The ionisation energy and electron affinity given below for 7 films that contain antimony come from calculations with PBE in SIESTA 5.4.2. We took structures that had already been relaxed with r2SCAN.

```
crystal            crystal structure   film  ionisation energy (eV)  electron affinity (eV)
ZrCoSb(110)             half-Heusler  4.3 Å                    3.60                   3.436
GaSb(110)                zinc blende  6.6 Å                    4.49                   4.371
AlIn2SbAs2(010)                 Imm2  8.6 Å                    4.55                   3.735
AlGa2Sb2As(11-20)               P3m1  8.5 Å                    4.65                   3.767
Al4GaSb4As(010)                   Cm  8.7 Å                    4.74                   3.862
CuSbS2(100)                     Pnma  9.0 Å                    5.08                   4.737
MgSb2O6(100)                P4_2/mnm  7.1 Å                    8.07                   6.199
```

The highest ionisation energy in the table belongs to MgSb2O6(100), at 8.07 eV, while ZrCoSb(110) has the lowest, at 3.60 eV. The electron affinity and the ionisation energy broadly rise together: a larger electron affinity usually comes with a higher ionisation energy. GaSb(110) and AlGa2Sb2As(11-20) go against this tendency: with an electron affinity of 4.371 eV, GaSb(110) exceeds AlGa2Sb2As(11-20) (3.767 eV) in this respect, yet its ionisation energy, 4.49 eV, is lower than that of AlGa2Sb2As(11-20), 4.65 eV.